With SIESTA, the lattice parameter a, maximum zone-centre phonon frequency without LO shift and minimum optical phonon frequency were computed at the AM05 level for 12 crystals of the Cu3Au type, which are collected in the following table.

| crystal | a (Å) | max. phonon at Γ, no LO shift (cm⁻¹) | min. optical phonon at Γ (cm⁻¹) |
|---|---|---|---|
| BaPb3 | 5.0783 | 114.03 | −33 |
| CaPb3 | 4.9085 | 153.29 | 36 |
| LaPb3 | 4.9204 | 115.43 | 55 |
| LaIn3 | 4.7200 | 141.01 | 72 |
| LaBi3 | 4.9843 | 103.46 | 74 |
| YSn3 | 4.6529 | 153.40 | 75 |
| ZnPt3 | 3.8669 | 205.53 | 118 |
| Zr3Ag | 4.3535 | 201.20 | 119 |
| Fe3Pt | 3.6651 | 292.53 | 145 |
| Ni3Ge | 3.5272 | 301.69 | 176 |
| Ni3Si | 3.4616 | 328.49 | 203 |
| Fe3Ni | 3.4699 | 315.79 | 226 |

For most crystals in the table, a higher maximum zone-centre phonon frequency without LO shift is accompanied by a smaller lattice parameter a. One deviation is found for BaPb3 and LaBi3. The maximum zone-centre phonon frequency without LO shift is 114.03 cm⁻¹ for BaPb3 and 103.46 cm⁻¹ for LaBi3, while the lattice parameter a is 5.0783 Å and 4.9843 Å, so the lattice parameter a of BaPb3 is larger despite its higher maximum zone-centre phonon frequency without LO shift. The largest lattice parameter a in the table is found for BaPb3 (5.0783 Å), the smallest for Ni3Si (3.4616 Å). Of the crystals listed, 3 contain nickel. Their mean lattice parameter a is 3.4862 Å, against 4.5722 Å for the remaining entries. Negative frequencies in the table above stand for imaginary phonon frequencies, and their presence means that the structure is not stable in the form considered.